**Debye temperature, longitudinal speed of sound and minimum optical phonon frequency of crystals that contain niobium**

The table lists the Debye temperature, longitudinal speed of sound and minimum optical phonon frequency of 7 crystals that contain niobium, calculated with MACE-MPA-0 in MACE.

| crystal | structure | elastic Debye temperature (K) | longitudinal speed of sound (km/s) | min. optical phonon at Γ (cm⁻¹) |
|---|---|---|---|---|
| TaNbC2 | P4/mmm | 629.7 | 7.577 | 139.89 |
| TaNb3C2N2 | R-3m | 518.1 | 7.185 | 20.86 |
| TaNb5C6 | P-6 | 458.5 | 6.822 | 97.64 |
| TaNbP2 | Cm | 469.0 | 6.167 | 87.32 |
| ZrNbO4 | Pmc2_1 | 466.1 | 6.117 | 77.53 |
| ZrHfNb2O8 | C222 | 330.0 | 5.556 | 68.30 |
| Nb5W | P2/m | 210.3 | 4.838 | 88.56 |

The Debye temperature and the longitudinal speed of sound tend to rise together: a higher Debye temperature usually goes with a higher longitudinal speed of sound. The tendency does not hold for TaNbP2 and TaNb5C6. Although the Debye temperature of TaNbP2, 469.0 K, is higher than that of TaNb5C6, 458.5 K, its longitudinal speed of sound of 6.167 km/s is lower than the 6.822 km/s of TaNb5C6.

The 4 crystals that contain tantalum have a mean Debye temperature of 518.8 K, the others one of 335.5 K. At 629.7 K, the Debye temperature of TaNbC2 is the highest in the table. The lowest is that of Nb5W, at 210.3 K.